# Band gaps across a set of crystals that contain oxygen

I ran PBEsol calculations in ABINIT for 9 crystals that contain oxygen, and the table gives the resulting band gaps. Unlike the other columns, the mean atomic mass came from the formula alone. With PBEsol, calculated band gaps tend to come out smaller than the measured values. Whether all of these crystals can be made was not something the calculations could show, and a few exist only on paper.

| crystal | structure | band gap (eV) | mean atomic mass (u) |
|---|---|---|---|
| KTcO4 | I4_1/a | 3.44 | 33 |
| Ba2TiNbO6 | P4/mmm | 0.00 | 51 |
| RbHf2GaO6 | P4/mmm | 1.71 | 61 |
| KCaNbSnO6 | F-43m | 3.49 | 39 |
| K2TaNbO6 | Fm-3m | 1.81 | 45 |
| LiMgBO3 | C2/c | 4.63 | 15 |
| MgO | rock salt | 4.65 | 20 |
| Al2Ga2GeO8 | C2/m | 3.02 | 30 |
| HfSn3O8 | Immm | 1.64 | 55 |

The band gap ranged from 0.00 eV for Ba2TiNbO6 up to 4.65 eV for MgO. Crystals with a larger band gap mostly had a lower mean atomic mass. RbHf2GaO6 and Ba2TiNbO6 did not fit this. The band gap of RbHf2GaO6 was larger (1.71 eV against 0.00 eV), but its mean atomic mass was higher, 61 u against 51 u. I split the table into the 3 crystals that contain niobium and the remainder. The mean band gap was 1.77 eV for the first group and 3.18 eV for the second.